Worked example: shear modulus, density and volume per atom for crystals of space group Cmc2_1

This exercise uses calculated data for 9 crystals of space group Cmc2_1. The table gives shear modulus, density and volume per atom, obtained with SevenNet-0 in SevenNet.

\begin{tabular}{lrrr}
\hline
crystal & shear modulus (GPa) & density (g/cm³) & volume per atom (Å³) \\
\hline
Si2P2S & 23.25 & 2.477 & 20.1 \\
Sr2MgSb2 & 12.25 & 4.245 & 34.7 \\
TaGaO4 & 46.88 & 6.707 & 13.0 \\
Si2P2O & 21.10 & 2.332 & 19.1 \\
LaY2AlO6 & 51.31 & 5.159 & 14.2 \\
Zn2GaNO2 & 50.33 & 5.574 & 12.2 \\
Ge2N2O & 52.90 & 4.395 & 14.3 \\
Co3Ru & 49.92 & 9.973 & 11.6 \\
NbSbO5 & 25.39 & 4.765 & 14.7 \\
\hline
\end{tabular}

Next we compare the shear modulus with the volume per atom. Crystals with a higher shear modulus mostly have a smaller volume per atom. An exception to the trend: Ge2N2O has a higher shear modulus than Co3Ru (52.90 GPa against 49.92 GPa), but a larger volume per atom (14.3 Å³ against 11.6 Å³). The highest shear modulus in the table belongs to Ge2N2O, at 52.90 GPa. The lowest belongs to Sr2MgSb2, at 12.25 GPa.